**A worked example: ionisation energy and band gap in single layers**

Each row of the table is one of 17 single layers, and the columns give the ionisation energy and band gap. These values were obtained by calculation with PBEsol in GPAW. Before these calculations, the crystal structures had been relaxed with a different method, r2SCAN.

```
crystal,ionisation energy (eV),band gap (eV)
AlCl3,7.592,5.70
Zr4SeS7,6.319,0.89
Zr3TiS8,6.316,0.68
Zr3PtSeS7,6.177,0.63
SnPHO3,5.962,4.21
W2MoS6,5.798,1.57
In3TeSeS,5.606,1.39
Pt2SnTe2Se2S2,5.535,1.31
BiSbSe3,5.468,0.62
Ga3TeSeS,5.455,1.69
WSeS,5.411,1.64
WMo2Se6,5.335,1.43
Bi2S2O,5.123,1.95
BiSbTe2Se,5.087,0.70
Sb2Se3,5.036,0.79
W2MoTe4Se2,4.848,1.11
Ga2Te3,4.493,0.24
```

Scanning the band gap column, you will find the largest value for AlCl3, at 5.70 eV, and the smallest for Ga2Te3, at 0.24 eV. Knowing the ionisation energy of a crystal in this table tells you little about its band gap. The 11 crystals that contain selenium have a mean band gap of 1.11 eV. For the others the mean is 2.39 eV.